# Maximum gap near the Fermi level and maximum atomic spin moment for a set of point defects in crystals that contain indium

This section collects maximum gap near the Fermi level and maximum atomic spin moment for 9 point defects in crystals that contain indium. The values are results of r2SCAN calculations carried out with GPAW 26.7.0. Structural relaxation had been done separately, with PBE, prior to the calculations reported here.

```
crystal    crystal structure                                                               defect  max. gap near the Fermi level (eV)  max. spin moment of an atom (μB)
AlIn3O6                   R3                           In vacancy (site 3 of 3), cell of 39 atoms                               1.926                               0.3
AlInO3                   R32                                                               25% Cd                               2.396                               0.1
InAlN2                Pmc2_1  Cd-doped, +0.8% biaxial strain in the (001) plane, cell of 32 atoms                               1.332                               0.1
Ga5InN6                 P3m1                           Ga vacancy (site 5 of 5), cell of 35 atoms                               0.303                               0.3
GaInS3                    Cm                                                               25% Ti                               0.732                               0.7
GaInSe2                    –                                    Pb-doped, sheet, cell of 36 atoms                               1.096                               0.2
Al3InO6                   R3                                           Zn-doped, cell of 40 atoms                               3.710                               0.1
GaIn2As2P               Imm2                                           Ti-doped, cell of 30 atoms                               0.486                               0.7
In2CdSe4               P-42m                                         In vacancy, cell of 27 atoms                               1.144                               0.1
```

When the crystals are compared pairwise, the one with the larger maximum atomic spin moment mostly has the smaller maximum gap near the Fermi level. Against this trend, the In vacancy in AlIn3O6 has a larger maximum atomic spin moment than the In vacancy in In2CdSe4 (0.3 μB versus 0.1 μB), and still the maximum gap near the Fermi level of the In vacancy in AlIn3O6 is larger: 1.926 eV against 1.144 eV.